**Maximum shift of a host atom and outward shift of the neighbours of indium vacancies: calculated values**

The following table covers 15 indium vacancies. The maximum shift of a host atom and outward shift of the neighbours given there were calculated in the unnamed plane-wave code with PBEsol.

```
crystal	crystal structure	defect	max. shift of a host atom (Å)	mean outward shift of neighbours (Å)
AlIn3N4	P3m1	In vacancy (site 3 of 3), cell of 31 atoms	0.222	0.2
Lu3InN4	C2/m	In vacancy, cell of 31 atoms	0.156	0.1
Sc2GaIn2N5	R3m	In vacancy (site 2 of 2), cell of 29 atoms	0.162	0.1
In3Cu8Sn	R3m	In vacancy (next to 12 Cu, 1 In and 3 Sn), cell of 35 atoms	0.463	-0.1
In4Au	I4/mmm	In vacancy (12-fold site), cell of 24 atoms	0.148	-0.1
Al3In	I4/mmm	In vacancy, cell of 35 atoms	0.215	-0.1
MnInNi2	Heusler	In vacancy, cell of 31 atoms	0.235	-0.2
GaIn6P7	R3m	In vacancy (site 2 of 6), cell of 41 atoms	0.384	-0.3
Al3In5P8	R3m	In vacancy (site 3 of 5), cell of 47 atoms	0.405	-0.4
AlGa3In2As6	Cm	In vacancy (site 2 of 2), cell of 35 atoms	0.525	-0.4
In6As5P	P3m1	In vacancy (site 1 of 6), cell of 35 atoms	0.513	-0.4
AlIn5Sb6	Pmm2	In vacancy (site 3 of 3), cell of 23 atoms	0.538	-0.5
InAlSb2	R3m	In vacancy, cell of 27 atoms	0.565	-0.5
GaInAs2	P-4m2	In vacancy (site 1 of 2), cell of 23 atoms	0.486	-0.5
InS	–	In vacancy, sheet, cell of 35 atoms	1.349	-0.8
```

At 1.349 Å, the maximum shift of a host atom of the In vacancy in InS is the largest in the table. That of the In vacancy in In4Au, at 0.148 Å, is the smallest. The maximum shift of a host atom and the outward shift of the neighbours tend to move in opposite directions: crystals with a larger maximum shift of a host atom mostly show a smaller outward shift of the neighbours. For the In vacancy in AlIn3N4 and the In vacancy in In4Au the tendency is reversed. The maximum shift of a host atom is 0.222 Å for the In vacancy in AlIn3N4 and 0.148 Å for the In vacancy in In4Au, while the outward shift of the neighbours is 0.2 Å and -0.1 Å, so that the outward shift of the neighbours of the In vacancy in AlIn3N4 is larger despite its larger maximum shift of a host atom. Of the crystals in the table, 3 contain nitrogen. Their mean maximum shift of a host atom is 0.180 Å, while that of the others is 0.485 Å.